## Effective hole mass and minimum direct gap across crystals of space group P3m1

We calculate the effective hole mass and minimum direct gap of 11 crystals of space group P3m1 with mBJ, using VASP, and collect the results in the table below. All crystal structures are relaxed beforehand with PBE.

```
crystal      hole mass (mₑ)  minimum direct gap (eV)
MgBeO2                3.229                      5.9
BeCd2SeS2             0.523                      2.1
Zn3HgS4               0.739                      2.0
Zn6Hg2SeS7            0.760                      2.0
ZnCdTe2               0.373                      1.8
ZnHgS2                0.535                      1.6
Zn2Cd5HgSe8           0.456                      1.3
HgPbSe2               0.701                      1.2
Cd4Hg2Se5S            0.359                      0.9
ZnHgSe2               0.303                      0.9
AlGa2P2N              0.334                      0.7
```

The minimum direct gap mostly increases along with the effective hole mass: a larger effective hole mass usually comes with a larger minimum direct gap. Compared with ZnCdTe2, HgPbSe2 has a larger effective hole mass (0.701 mₑ against 0.373 mₑ) but a smaller minimum direct gap (1.2 eV against 1.8 eV), contrary to the trend. With 3.229 mₑ, MgBeO2 tops the table in effective hole mass, and ZnHgSe2 comes last with 0.303 mₑ. These calculations do not establish that every crystal listed can be synthesised. Some are known only as theoretical structures.